## Calculated change in volume per atom and distance to the site's neighbours of hafnium-doped crystals

Using VASP 6.6.1 at the r2SCAN+rVV10 level, we obtained the change in volume per atom and distance to the site's neighbours of 7 hafnium-doped crystals, as listed below.

```json
[
  {"crystal": "TaWMo2Se8", "crystal structure": "P-6m2", "defect": "Hf-doped, cell of 36 atoms", "change in volume (%)": 1.413, "mean distance to neighbours (Å)": 2.6310},
  {"crystal": "ZrTaN2", "crystal structure": "P-6m2", "defect": "Hf-doped, cell of 36 atoms", "change in volume (%)": -0.242, "mean distance to neighbours (Å)": 2.2636},
  {"crystal": "Ba3N", "crystal structure": "P6_3/mcm", "defect": "Hf-doped, cell of 24 atoms", "change in volume (%)": -4.472, "mean distance to neighbours (Å)": 1.9685},
  {"crystal": "WSe2", "crystal structure": "P6_3/mmc", "defect": "Hf-doped, cell of 24 atoms", "change in volume (%)": 1.613, "mean distance to neighbours (Å)": 2.6056},
  {"crystal": "PtSe2", "crystal structure": "CdI2 type", "defect": "Hf-doped, cell of 27 atoms", "change in volume (%)": 7.198, "mean distance to neighbours (Å)": 2.6611},
  {"crystal": "Bi2SeO5", "crystal structure": "Aem2", "defect": "Hf-doped, cell of 32 atoms", "change in volume (%)": -2.901, "mean distance to neighbours (Å)": 2.0638},
  {"crystal": "SnO", "crystal structure": "P4/nmm", "defect": "Hf-doped, cell of 32 atoms", "change in volume (%)": -2.239, "mean distance to neighbours (Å)": 2.0373}
]
```

The distance to the site's neighbours ranges from 1.9685 Å for Hf-doped Ba3N to 2.6611 Å for Hf-doped PtSe2. A larger distance to the site's neighbours is, for most entries, accompanied by a larger change in volume per atom. Exceptions do occur. Hf-doped TaWMo2Se8 has a larger distance to the site's neighbours than Hf-doped WSe2 (2.6310 Å against 2.6056 Å), yet its change in volume per atom is smaller (1.413 % against 1.613 %). Averaged over the 4 crystals that contain selenium, the distance to the site's neighbours is 2.4904 Å. The remaining ones average 2.0898 Å.